We calculated the density of states near the Fermi level and maximum atomic spin moment of 9 hydrogen interstitials with PBE in the unnamed code and give the results in the table.

```json
[
  {"crystal": "BaEuSi4", "crystal structure": "P-3m1", "defect": "H interstitial, cell of 25 atoms", "DOS within 0.4 eV of the Fermi level (states/eV per atom)": 0.7, "max. spin moment of an atom (μB)": 6.7},
  {"crystal": "TiMn2B6", "crystal structure": "R-3m", "defect": "H interstitial, cell of 37 atoms", "DOS within 0.4 eV of the Fermi level (states/eV per atom)": 0.4, "max. spin moment of an atom (μB)": 1.9},
  {"crystal": "Ba2VSbO6", "crystal structure": "P4/mmm", "defect": "H interstitial, cell of 31 atoms", "DOS within 0.4 eV of the Fermi level (states/eV per atom)": 0.2, "max. spin moment of an atom (μB)": 1.4},
  {"crystal": "ScTaCo2", "crystal structure": "P4/mmm", "defect": "H interstitial, cell of 33 atoms", "DOS within 0.4 eV of the Fermi level (states/eV per atom)": 0.8, "max. spin moment of an atom (μB)": 1.0},
  {"crystal": "Fe2O3", "crystal structure": "R-3c", "defect": "H interstitial, cell of 41 atoms", "DOS within 0.4 eV of the Fermi level (states/eV per atom)": 0.7, "max. spin moment of an atom (μB)": 0.9},
  {"crystal": "Ni2PdPt", "crystal structure": "Pmmm", "defect": "H interstitial, cell of 33 atoms", "DOS within 0.4 eV of the Fermi level (states/eV per atom)": 1.4, "max. spin moment of an atom (μB)": 0.8},
  {"crystal": "NiPt", "crystal structure": "P4/mmm", "defect": "H interstitial, cell of 33 atoms", "DOS within 0.4 eV of the Fermi level (states/eV per atom)": 1.4, "max. spin moment of an atom (μB)": 0.8},
  {"crystal": "Ta4Co2N", "crystal structure": "Fd-3m", "defect": "H interstitial, cell of 29 atoms", "DOS within 0.4 eV of the Fermi level (states/eV per atom)": 0.9, "max. spin moment of an atom (μB)": 0.7},
  {"crystal": "TiNbCo4", "crystal structure": "F-43m", "defect": "H interstitial, cell of 25 atoms", "DOS within 0.4 eV of the Fermi level (states/eV per atom)": 1.4, "max. spin moment of an atom (μB)": 0.5}
]
```

Sorting by density of states near the Fermi level roughly sorts by maximum atomic spin moment as well, but in the opposite direction. This does not hold for the H interstitial in BaEuSi4 against the H interstitial in Ba2VSbO6. With 0.7 states/eV per atom its density of states near the Fermi level is higher than the 0.2 states/eV per atom of the H interstitial in Ba2VSbO6, but its maximum atomic spin moment is larger: 6.7 μB compared with 1.4 μB.